## Crystals that contain iron: maximum atomic spin moment, density, Fermi velocity and formation energy

The following table contains the maximum atomic spin moment, density, Fermi velocity and formation energy of 8 crystals that contain iron. None of the values are measured. They were obtained from calculations with LDA in GPAW 26.7.0.

| crystal | structure | max. spin moment of an atom (μB) | density (g/cm³) | mean Fermi velocity (×10⁵ m/s) | formation energy (eV/atom) |
|---|---|---|---|---|---|
| VBeFe2 | Heusler | 0.38 | 7.3 | 2.384 | -0.3489 |
| GaFe | CsCl type | 0.62 | 9.1 | 2.940 | -0.1860 |
| FeW3 | R-3m | 1.88 | 17.6 | 4.451 | 0.1414 |
| FeRu | CsCl type | 2.16 | 10.9 | 4.326 | 0.2436 |
| FeCoNi2 | C2/m | 2.33 | 9.4 | 2.732 | 0.0067 |
| FePt | CsCl type | 2.79 | 15.7 | 2.982 | 0.0628 |
| FeO | rock salt | 3.42 | 6.5 | 3.039 | -0.9751 |
| ZnFeO2 | P-6m2 | 3.43 | 5.8 | 1.806 | -1.2218 |

- As a rule, though not without exceptions, the crystals whose Fermi velocity is higher are also those whose formation energy is higher.
- Not every pair follows this rule. With 3.039 ×10⁵ m/s against 2.732 ×10⁵ m/s, FeO has a higher Fermi velocity than FeCoNi2, but its formation energy is lower: -0.9751 eV/atom compared with 0.0067 eV/atom.
- Little separates FePt and FeO in Fermi velocity (2.982 ×10⁵ m/s and 3.039 ×10⁵ m/s), but their formation energy clearly differs, at 0.0628 eV/atom and -0.9751 eV/atom respectively.